# Crystals of space group P6_3/mmc: calculated basal-plane thermal expansion coefficient at 300 K, transverse speed of sound and bulk modulus

For 11 crystals of space group P6_3/mmc I computed basal-plane thermal expansion coefficient at 300 K, transverse speed of sound and bulk modulus at the PBEsol level in VASP. The table gives the values.

| crystal | basal-plane thermal expansion coefficient at 300 K (×10⁻⁶/K) | transverse speed of sound (km/s) | bulk modulus (GPa) |
|---|---|---|---|
| K3Sb | 31 | 1.7 | 13.0 |
| ReB2 | 4 | 4.7 | 361.8 |
| KCuTe | 11 | 2.1 | 33.2 |
| GaAuO2 | 9 | 2.4 | 174.9 |
| KZnP | 7 | 3.0 | 41.4 |
| K3Bi | 32 | 1.4 | 11.7 |
| InCuO2 | 5 | 2.4 | 134.7 |
| KZnSb | 9 | 2.2 | 28.0 |
| Rh | 7 | 3.5 | 296.3 |
| BaAgAs | 14 | 2.2 | 52.4 |
| K3As | 37 | 1.8 | 14.2 |

Of all the crystals, K3As has the largest basal-plane thermal expansion coefficient at 300 K, at 37 ×10⁻⁶/K, and ReB2 has the smallest, at 4 ×10⁻⁶/K. Sorting by basal-plane thermal expansion coefficient at 300 K shows a tendency: the crystals with a larger basal-plane thermal expansion coefficient at 300 K mostly have a lower transverse speed of sound. This does not hold for KZnP and InCuO2. Although KZnP has the larger basal-plane thermal expansion coefficient at 300 K (7 ×10⁻⁶/K against 5 ×10⁻⁶/K), its transverse speed of sound of 3.0 km/s is higher than that of InCuO2, 2.4 km/s.